**Calculated elastic constant C12 and elastic constant C44 of crystals of three elements**

In this example we computed the elastic constant C12 and elastic constant C44 of 8 crystals of three elements. Every calculation used SevenNet-0 and was run in SevenNet 0.13.0.

| crystal | structure | C12 (GPa) | C44 (GPa) |
|---|---|---|---|
| ZnSn3Te4 | Pm-3m | 11 | 7.79 |
| LiGa2Au | Heusler | 60 | 10.71 |
| Be4Te3O | P-43m | 53 | 26.60 |
| GaBP2 | R3m | 73 | 34.09 |
| Mg2Ni3N | R-3m | 103 | 41.09 |
| Ce2YO3 | P-3m1 | 124 | 80.69 |
| Sc6InN7 | R-3m | 118 | 83.54 |
| MgSiO3 | R-3 | 147 | 86.22 |

The highest elastic constant C44 in the table belonged to MgSiO3, with 86.22 GPa, and the lowest to ZnSn3Te4, with 7.79 GPa. The elastic constant C44 and the elastic constant C12 tended to move together. Crystals whose elastic constant C44 was higher mostly had an elastic constant C12 that was higher.

Not all crystals followed this. Compared with LiGa2Au, Be4Te3O had a higher elastic constant C44, 26.60 GPa against 10.71 GPa, and still a lower elastic constant C12, 53 GPa against 60 GPa. It was also useful to average by group. For the 3 crystals that contain oxygen, the mean elastic constant C44 came to 64.50 GPa, compared with 35.44 GPa for the remaining crystals.